I ran PBEsol calculations in Quantum ESPRESSO 7.5 on 14 crystals that contain silicon, and the table below collects their elastic constant C33 and c-axis product of resistivity and mean free path.

```
crystal,C33 (GPa),c-axis product of resistivity and mean free path (×10⁻¹⁶ Ω m²)
SrAl2Si2 (P-3m1),103.5,94.5
CaAl2Si2 (P-3m1),96.9,67.2
HfMoSi (P3m1),248.3,26.1
LaRu2Si2 (I4/mmm),181.3,9.1
ZrNbSi (P3m1),220.3,19.4
ZrFe2Si2 (I4/mmm),293.3,9.3
Ni2Si (I4/mmm),208.7,5.4
MoSiGe (I4mm),435.3,45.3
TaSi2 (I4/mmm),432.2,15.4
WSiGe (I4mm),457.6,34.8
LaRh2Si2 (I4/mmm),188.1,11.1
VSiGe (I4mm),346.0,14.8
SrSi2 (R-3m),135.3,39.4
NbMoSi (P3m1),258.2,8.0
```

Across this table, knowing the elastic constant C33 says little about the c-axis product of resistivity and mean free path. Of all entries, SrAl2Si2 shows the largest c-axis product of resistivity and mean free path, 94.5 ×10⁻¹⁶ Ω m². At the other end is Ni2Si, with 5.4 ×10⁻¹⁶ Ω m².